What follows are calculated maximum atomic spin moment, mean nearest-neighbour distance and product of resistivity and mean free path for 9 crystals that contain iron. I did the calculations in VASP 6.6.1 at the PBE level.

```json
[
  {"crystal": "FeS", "structure": "P4/nmm", "max. spin moment of an atom (μB)": 1.4, "mean nearest-neighbour distance (Å)": 2.1844, "resistivity × mean free path (×10⁻¹⁶ Ω m²)": 10.13},
  {"crystal": "VFe", "structure": "CsCl type", "max. spin moment of an atom (μB)": 1.1, "mean nearest-neighbour distance (Å)": 2.4932, "resistivity × mean free path (×10⁻¹⁶ Ω m²)": 5.82},
  {"crystal": "FeCo2Pd", "structure": "P4mm", "max. spin moment of an atom (μB)": 2.8, "mean nearest-neighbour distance (Å)": 2.5025, "resistivity × mean free path (×10⁻¹⁶ Ω m²)": 7.81},
  {"crystal": "FeNi", "structure": "I4_1/amd", "max. spin moment of an atom (μB)": 2.7, "mean nearest-neighbour distance (Å)": 2.5126, "resistivity × mean free path (×10⁻¹⁶ Ω m²)": 7.70},
  {"crystal": "FeCu", "structure": "I4_1/amd", "max. spin moment of an atom (μB)": 2.4, "mean nearest-neighbour distance (Å)": 2.5357, "resistivity × mean free path (×10⁻¹⁶ Ω m²)": 8.12},
  {"crystal": "TaFe", "structure": "CsCl type", "max. spin moment of an atom (μB)": 1.2, "mean nearest-neighbour distance (Å)": 2.6536, "resistivity × mean free path (×10⁻¹⁶ Ω m²)": 7.79},
  {"crystal": "NbFe", "structure": "CsCl type", "max. spin moment of an atom (μB)": 1.2, "mean nearest-neighbour distance (Å)": 2.6554, "resistivity × mean free path (×10⁻¹⁶ Ω m²)": 6.59},
  {"crystal": "FePd3", "structure": "Cu3Au type", "max. spin moment of an atom (μB)": 3.3, "mean nearest-neighbour distance (Å)": 2.7494, "resistivity × mean free path (×10⁻¹⁶ Ω m²)": 12.25},
  {"crystal": "FePt3", "structure": "Cu3Au type", "max. spin moment of an atom (μB)": 3.2, "mean nearest-neighbour distance (Å)": 2.7632, "resistivity × mean free path (×10⁻¹⁶ Ω m²)": 8.05}
]
```

The product of resistivity and mean free path ranges from 5.82 ×10⁻¹⁶ Ω m² for VFe up to 12.25 ×10⁻¹⁶ Ω m² for FePd3. Where the product of resistivity and mean free path is larger, the maximum atomic spin moment is mostly larger as well. An exception I noticed is FeS: its product of resistivity and mean free path of 10.13 ×10⁻¹⁶ Ω m² is above the 7.81 ×10⁻¹⁶ Ω m² of FeCo2Pd, but its maximum atomic spin moment, 1.4 μB, is smaller than the 2.8 μB I get for FeCo2Pd. With a product of resistivity and mean free path of 7.81 ×10⁻¹⁶ Ω m², FeCo2Pd is close to TaFe at 7.79 ×10⁻¹⁶ Ω m². Their maximum atomic spin moments, though, are 2.8 μB and 1.2 μB. Going down the group, the product of resistivity and mean free path rises at every step: VFe 5.82 ×10⁻¹⁶ Ω m², NbFe 6.59 ×10⁻¹⁶ Ω m², TaFe 7.79 ×10⁻¹⁶ Ω m².